# Point defects in crystals that contain silicon: maximum atomic spin moment and gap between filled and empty levels

We calculated the maximum atomic spin moment and gap between filled and empty levels of 6 point defects in crystals that contain silicon with PBE+D3(BJ), using GPAW 26.7.0, and list them in the table.

| crystal | crystal structure | defect | max. spin moment of an atom (μB) | gap between filled and empty levels (eV) |
|---|---|---|---|---|
| SiS2 | Ibam | P-doped, cell of 36 atoms | 0.27 | 0.7 |
| ZnAl2SiO6 | P-3m1 | Zn vacancy, cell of 39 atoms | 0.16 | 0.0 |
| SiPBr | Ima2 | Te-doped, cell of 30 atoms | 0.18 | 0.3 |
| MgAl2SiO6 | P-3m1 | Mg vacancy, cell of 39 atoms | 0.20 | 0.0 |
| SiSe2 | Ibam | 25% Cl | 0.23 | 0.4 |
| Hg2SiO4 | Fddd | Hg vacancy, cell of 27 atoms | 0.20 | 0.0 |

- The gap between filled and empty levels and the maximum atomic spin moment largely go together: a larger gap between filled and empty levels usually comes with a larger maximum atomic spin moment.
- One exception is Te-doped SiPBr, which has a larger gap between filled and empty levels than the Mg vacancy in MgAl2SiO6 (0.3 eV against 0.0 eV) but a smaller maximum atomic spin moment (0.18 μB against 0.20 μB).
- Of the crystals in the table, P-doped SiS2 has the largest maximum atomic spin moment, at 0.27 μB, while the Zn vacancy in ZnAl2SiO6 has the smallest, at 0.16 μB.
- The mean maximum atomic spin moment is 0.19 μB for the 3 crystals that contain oxygen and 0.23 μB for those that do not.